Crystals with the rutile structure: calculated band gap, lattice parameter c and volume per atom

I calculated the band gap, lattice parameter c and volume per atom of 16 crystals with the rutile structure with WC in GPAW and list the results in the table below.

| crystal | band gap (eV) | c (Å) | volume per atom (Å³) |
|---|---|---|---|
| RuO2 | 0.00 | 3.0905 | 10.3 |
| PbO2 | 0.00 | 3.4027 | 14.1 |
| CaCl2 | 5.27 | 4.1452 | 27.9 |
| MgH2 | 3.53 | 3.0080 | 10.0 |
| CdCl2 | 2.46 | 3.8914 | 24.9 |
| GeO2 | 1.40 | 2.8944 | 9.5 |
| CaI2 | 3.23 | 4.6113 | 41.3 |
| PbCl2 | 2.87 | 4.3666 | 32.7 |
| IrO2 | 0.00 | 3.1545 | 10.5 |
| TiO2 | 1.85 | 2.9476 | 10.4 |
| NiF2 | 1.20 | 3.0404 | 10.9 |
| SiO2 | 5.18 | 2.6935 | 8.0 |
| MgF2 | 6.97 | 3.0597 | 10.9 |
| SiSe2 | 0.00 | 3.5986 | 21.0 |
| SnO2 | 0.99 | 3.2071 | 12.1 |
| MgCl2 | 4.57 | 3.7083 | 21.7 |

I observe a tendency for the volume per atom to increase along with the lattice parameter c, with some exceptions. Compare RuO2 and NiF2. The lattice parameter c of RuO2 is larger (3.0905 Å against 3.0404 Å), but its volume per atom is smaller (10.3 Å³ against 10.9 Å³), contrary to the tendency. CaI2 shows the largest lattice parameter c in the table, 4.6113 Å, while SiO2 shows the smallest, 2.6935 Å. I find a mean lattice parameter c of 4.0279 Å for the 4 crystals that contain chlorine, and of 3.2257 Å for all others. Down the group, the lattice parameter c grows at each step: SiO2 2.6935 Å, GeO2 2.8944 Å, SnO2 3.2071 Å, PbO2 3.4027 Å. Band gaps calculated with WC are usually smaller than measured ones.